For 7 crystals of space group C222 that contain silver, the lattice parameter c, density, volume per atom and lattice parameter b were calculated with Quantum ESPRESSO at the PBEsol level. The results are given in the table.

```
crystal     c (Å)  density (g/cm³)  volume per atom (Å³)   b (Å)
AgAuPb8    6.7889            11.55                28.202  12.080
AgAuSn8    6.5432             8.39                24.825  11.683
Mg3Ag5     5.6874             7.34                17.312   8.619
Mg3CuAg4   5.5948             7.11                16.589   8.549
Mg3Cu2Ag3  5.5136             6.84                15.894   8.490
In2Ag5Au   5.8297            11.31                17.732   8.373
Mg3Cu3Ag2  5.4820             6.54                15.218   8.156
```

A tendency is observed for the density to be higher where the lattice parameter c is larger. AgAuSn8 goes against this: its lattice parameter c is larger than that of In2Ag5Au (6.5432 Å against 5.8297 Å), yet its density is lower (8.39 g/cm³ against 11.31 g/cm³). A mean density of 10.42 g/cm³ is obtained for the 3 crystals that contain gold, compared with 6.96 g/cm³ for the rest. The highest density in the table is found for AgAuPb8 (11.55 g/cm³), and the lowest for Mg3Cu3Ag2 (6.54 g/cm³).